### Change in volume per atom and distance to the site's neighbours of point defects in crystals that contain silicon

The table below gives the change in volume per atom and distance to the site's neighbours of 10 point defects in crystals that contain silicon. All values come from PET-OMat-S calculations carried out in UPET 0.3.1.

| crystal | crystal structure | defect | change in volume (%) | mean distance to neighbours (Å) |
|---|---|---|---|---|
| W3Mo2Si6Ge4 | I4mm | 25% As | 0.760 | 2.781 |
| ZrSiS | P4/nmm | 25% Ga | 1.090 | 2.693 |
| ZrHfTi2Si4 | Pm | 6.25% As | 0.412 | 2.683 |
| Pt2Si | I4/mmm | Fe-doped, cell of 24 atoms | -1.843 | 2.652 |
| TiPtSi | I-4m2 | 12.5% Ta, −0.8% biaxial strain in the (001) plane | 0.386 | 2.559 |
| Si6SnC | P-42m | 8.33% In | 3.661 | 2.557 |
| Si13Ge | Cm | 7.69% P | -1.338 | 2.340 |
| Si5GeN8 | I-4 | Hf-doped, cell of 28 atoms | 4.133 | 2.029 |
| Si4SnC5 | R3m | 6.67% N | -0.514 | 1.964 |
| Si3N4 | P6_3/m | 6.25% O | 0.051 | 1.812 |

Across the table, the change in volume per atom and the distance to the site's neighbours vary without a recognizable pattern. W3Mo2Si6Ge4 with 25% As shows the largest distance to the site's neighbours in the table (2.781 Å), while Si3N4 with 6.25% O shows the smallest (1.812 Å).